Data on effective electron mass and effective hole mass for crystals that contain bismuth

This table contains calculated effective electron mass and effective hole mass for 9 crystals that contain bismuth. Method: revPBE. Program: GPAW 26.7.0. All structures had been relaxed with PBEsol before these calculations. Unlike the other quantities, the mean atomic mass requires no calculation beyond the formula.

| crystal | structure | electron mass (mₑ) | mean atomic mass (u) | hole mass (mₑ) |
|---|---|---|---|---|
| Sc3BiO6 | R3 | 1.32 | 44 | 8.24 |
| Sc2AlBiO6 | R3 | 0.89 | 42 | 2.94 |
| AlBiO3 | R3m | 0.31 | 57 | 1.41 |
| TlBiBr4 | Cmmm | 0.39 | 122 | 0.52 |
| TlBiI4 | Cmmm | 0.30 | 153 | 0.42 |
| Rb2LiBiCl6 | P4/mmm | 0.22 | 60 | 0.24 |
| K2LiBiCl6 | P4/mmm | 0.21 | 51 | 0.22 |
| LiTl2BiCl6 | P4/mmm | 0.20 | 84 | 0.20 |
| Al4Bi2SbAs | P-4m2 | 0.04 | 90 | 0.09 |

A larger effective electron mass mostly goes with a larger effective hole mass in this set. An exception is TlBiBr4: its effective electron mass is larger than that of AlBiO3 (0.39 mₑ against 0.31 mₑ), but its effective hole mass is smaller (0.52 mₑ against 1.41 mₑ). Averaged over the 3 crystals that contain oxygen, the effective hole mass is 4.20 mₑ. Over the others it is 0.28 mₑ.